Below are 14 crystals of space group P3m1 that contain selenium. For each, the transverse speed of sound, bulk modulus, volume per atom and Young's modulus were calculated. The calculations used PET-OMAD-S in UPET 0.3.1.

| crystal | transverse speed of sound (km/s) | bulk modulus (GPa) | volume per atom (Å³) | Young's modulus (GPa) |
|---|---|---|---|---|
| Hg2SeS | 1.32 | 53.5 | 27.0 | 37.75 |
| Cd2HgTe2Se | 1.46 | 43.3 | 32.3 | 37.69 |
| ZnCd3Hg2Se5S | 1.54 | 52.9 | 26.8 | 41.05 |
| Zn3HgTe2Se2 | 1.57 | 50.4 | 26.7 | 42.22 |
| Cd2HgSeS2 | 1.59 | 56.2 | 26.0 | 41.87 |
| Cd6Te2SeS3 | 1.66 | 50.0 | 28.3 | 40.59 |
| Pd4Te5Se3 | 1.71 | 71.4 | 22.0 | 64.36 |
| Mg3Te2Se | 1.74 | 37.2 | 30.8 | 30.45 |
| Zn2HgTeSe2 | 1.75 | 52.6 | 26.3 | 53.24 |
| Zn2CdHgSe2S2 | 1.88 | 60.3 | 23.6 | 55.54 |
| Zn2CdSe3 | 2.02 | 57.1 | 24.2 | 59.43 |
| ZnBe2Cd3Se5S | 2.09 | 59.7 | 22.7 | 60.32 |
| Be3Cd3Se5S | 2.17 | 60.9 | 21.7 | 63.01 |
| Zn2BeSeS2 | 2.91 | 75.3 | 18.5 | 92.73 |

The volume per atom is largest for Cd2HgTe2Se and smallest for Zn2BeSeS2. The values are 32.3 Å³ and 18.5 Å³. The volume per atom tends to fall as the Young's modulus rises. It is mostly smaller where the Young's modulus is higher. Cd2HgTe2Se is an exception. Its Young's modulus is higher than that of Mg3Te2Se, 37.69 GPa against 30.45 GPa. Yet its volume per atom is larger, 32.3 Å³ against 30.8 Å³. Averaged over the 3 crystals that contain beryllium, the volume per atom is 21.0 Å³. Averaged over the others, it is 26.7 Å³.